This table reports calculated maximum zone-centre phonon frequency without LO shift, minimum direct gap and volume per atom for 8 crystals of three elements. All values come from PBEsol calculations performed in GPAW.

| crystal | max. phonon at Γ, no LO shift (cm⁻¹) | minimum direct gap (eV) | volume per atom (Å³) |
|---|---|---|---|
| Lu2Si2O7 (Fd-3m) | 791 | 5.272 | 9.85 |
| TiGeO3 (P4mm) | 815 | 2.586 | 12.34 |
| BSbO4 (I-4) | 910 | 3.138 | 13.14 |
| NaAlS2 (I4_1/amd) | 469 | 2.425 | 17.90 |
| CsIO3 (R3m) | 706 | 2.363 | 19.61 |
| NaGaS2 (I4/mcm) | 398 | 2.580 | 19.70 |
| SnPbTe2 (P4/nmm) | 103 | 0.178 | 32.10 |
| CsAuSe (Cmcm) | 234 | 1.877 | 35.43 |

Lu2Si2O7 shows the largest minimum direct gap in the set, 5.272 eV, while the smallest minimum direct gap, 0.178 eV, is found for SnPbTe2. The data suggest an inverse tendency: where the volume per atom is larger, the minimum direct gap is usually smaller. One departure from the trend concerns BSbO4 and TiGeO3. With 13.14 Å³ against 12.34 Å³, BSbO4 has the larger volume per atom, but its minimum direct gap (3.138 eV) is larger than that of TiGeO3 (2.586 eV).